Elastic constant C44, elastic constant C11 and transverse speed of sound in a set of crystals that contain nitrogen

This table reports calculated elastic constant C44, elastic constant C11 and transverse speed of sound for 10 crystals that contain nitrogen. The calculations were made with PET-OMAD-S in UPET.

| crystal | C44 (GPa) | C11 (GPa) | transverse speed of sound (km/s) |
|---|---|---|---|
| Lu3InN (Pm-3m) | 62.36 | 187.53 | 2.4 |
| Hf5SiN8 (F-43m) | 113.19 | 356.31 | 3.3 |
| Ta6CN2 (P312) | 154.47 | 425.92 | 2.9 |
| HfMoN (I-4m2) | 94.08 | 397.62 | 2.8 |
| CuAsN2 (I-42d) | 80.83 | 215.61 | 3.2 |
| Zr2Nb3N5 (R-3m) | 189.03 | 420.13 | 4.0 |
| TiMo3CN3 (P3m1) | 200.00 | 543.45 | 4.9 |
| Zr2Ti2CN3 (R3m) | 176.64 | 426.15 | 4.8 |
| Zr3Hf2NbN6 (P3m1) | 134.51 | 446.43 | 3.8 |
| MoSiN2 (R-3m) | 213.39 | 643.17 | 5.6 |

As a tendency, the elastic constant C44 and the transverse speed of sound rise together: the crystals whose elastic constant C44 is higher are mostly those whose transverse speed of sound is higher. Compared with Hf5SiN8, Ta6CN2 has a higher elastic constant C44, 154.47 GPa against 113.19 GPa. Its transverse speed of sound, however, is lower: 2.9 km/s for Ta6CN2 and 3.3 km/s for Hf5SiN8. MoSiN2 has the highest transverse speed of sound in the table, at 5.6 km/s, while Lu3InN has the lowest, at 2.4 km/s. The mean transverse speed of sound is 4.4 km/s for the 3 crystals that contain molybdenum and 3.5 km/s for the others.